### The effective electron mass and band gap of crystals of two elements

For 8 crystals of two elements, the following table gives the effective electron mass and band gap as calculated with LDA in FLEUR MaX-R8.1. The structures used here come from an earlier relaxation with HSE06. Keep in mind that the mean atomic mass column is taken from the formula, not from the calculations.

```
crystal    structure  electron mass (mₑ)  mean atomic mass (u)  band gap (eV)
PbTe       rock salt                0.12                 167.4           0.70
BeTe     zinc blende                0.35                  68.3           1.88
SnS2           Fd-3m                0.42                  60.9           1.08
SrO        CsCl type                0.50                  51.8           2.66
ZnS         wurtzite                0.16                  48.7           1.87
BeSe       NiAs type                0.42                  44.0           0.51
Nb2O5           C2/m                0.65                  38.0           2.33
BeO         P4_2/mnm                0.61                  12.5           7.20
```

A larger effective electron mass mostly goes with a lower mean atomic mass in this table, although the trend is not strict. Not every crystal fits, though. SnS2 has a larger effective electron mass than ZnS (0.42 mₑ against 0.16 mₑ), yet a higher mean atomic mass (60.9 u against 48.7 u). No crystal here goes above the effective electron mass of Nb2O5, which is 0.65 mₑ, or below that of PbTe, which is 0.12 mₑ.